This table lists 6 crystals of two elements. For each one it gives the band gap, bulk modulus and Poisson's ratio. All values were calculated with WC in GPAW 26.7.0.

\begin{tabular}{lrrrr}
\hline
crystal & structure & band gap (eV) & bulk modulus (GPa) & Poisson's ratio \\
\hline
ZnAu & CsCl type & 0.00 & 141.8 & 0.42 \\
LaTe & rock salt & 0.00 & 62.5 & 0.33 \\
BaSe & rock salt & 1.77 & 40.2 & 0.26 \\
ZnTe & zinc blende & 1.24 & 51.2 & 0.29 \\
SrTe & rock salt & 1.58 & 36.2 & 0.25 \\
LiBr & rock salt & 4.93 & 29.6 & 0.23 \\
\hline
\end{tabular}

The band gap and the bulk modulus mostly pull in opposite directions. The crystals with the larger band gap tend to have the lower bulk modulus. The trend isn't perfect. Compare BaSe with SrTe. Band gap: 1.77 eV and 1.58 eV. Bulk modulus: 40.2 GPa and 36.2 GPa. So BaSe has the larger band gap, but its bulk modulus is higher.